**Table: ionisation energy, minimum direct gap and electron affinity of films with (0001) faces**

For 6 films with (0001) faces, the table lists ionisation energy, minimum direct gap and electron affinity. These are calculated values, obtained with HSE06@PBE in GPAW 26.7.0. Bear in mind that the structures were relaxed with a different method, PBEsol, before these runs.

| crystal | crystal structure | film | ionisation energy (eV) | minimum direct gap (eV) | electron affinity (eV) |
|---|---|---|---|---|---|
| Rb3Sb(0001) | P6_3/mmc | 22.3 Å | 2.5 | 0.9 | 1.759 |
| K3Sb(0001) | P6_3/mmc | 10.7 Å | 2.7 | 1.1 | 1.692 |
| C(0001) | P6_3/mmc | 12.5 Å, H-capped | 3.7 | 3.0 | 0.697 |
| MgSnO3(0001) | R-3 | 9.4 Å | 7.4 | 4.8 | 2.735 |
| Al2O3(0001) | R-3c | 13.0 Å | 7.9 | 6.6 | 1.330 |
| GeO2(0001) | P3_221 | 15.2 Å | 9.8 | 5.4 | 4.388 |

- On the whole, crystals with a higher ionisation energy also have a larger minimum direct gap, though not without exceptions.
- GeO2(0001) has a higher ionisation energy than Al2O3(0001) (9.8 eV against 7.9 eV), but its minimum direct gap, 5.4 eV, is smaller than that of Al2O3(0001), 6.6 eV.
- If you take the 3 crystals that contain oxygen, their mean minimum direct gap comes to 5.6 eV, against 1.7 eV for the remainder.